Calculated values of the change in volume per atom and distance to the site's neighbours are reported here for 13 point defects in crystals that contain titanium. All calculations used PBEsol as implemented in VASP.

```
crystal     crystal structure                      defect  change in volume (%)  mean distance to neighbours (Å)
BaSrTi2O6                 R3m                      25% Bi                  7.51                           2.2002
LiTiO2                   R-3m  Cl-doped, cell of 28 atoms                  4.52                           2.2864
TiZn2O4                P4_322  Bi-doped, cell of 28 atoms                  4.41                           2.2075
Ti3PdSi4                   Pm                    6.25% Bi                  3.90                           2.8294
TiCo2             cubic Laves                      25% Sc                  2.27                           2.7870
TiN                 rock salt  Sb-doped, cell of 54 atoms                  1.63                           2.1273
TiSi                     Cmmm  Zr-doped, cell of 32 atoms                  1.62                           2.8037
TiNbPd2Si2             Pmn2_1                      25% As                  1.43                           2.6067
Ti2TaAl5               P4/mmm  Nb-doped, cell of 32 atoms                 -0.03                           2.8119
Ti2CuS4                spinel  Pt-doped, cell of 28 atoms                 -0.09                           2.3936
Ba2TiRuO6              P4/mmm                     16.7% N                 -0.12                           1.9299
Mg3Ti2O7               Cmc2_1                       25% V                 -0.89                           1.9267
TiFe2Sn               Heusler                      25% Al                 -2.49                           2.5078
```

Among the crystals listed, BaSrTi2O6 with 25% Bi has the largest change in volume per atom (7.51 %) and TiFe2Sn with 25% Al the smallest (-2.49 %). For these crystals, change in volume per atom and distance to the site's neighbours vary largely independently of one another. Although their change in volume per atom is almost equal, at 1.63 % for Sb-doped TiN and 1.62 % for Zr-doped TiSi, the two differ markedly in distance to the site's neighbours: 2.1273 Å against 2.8037 Å.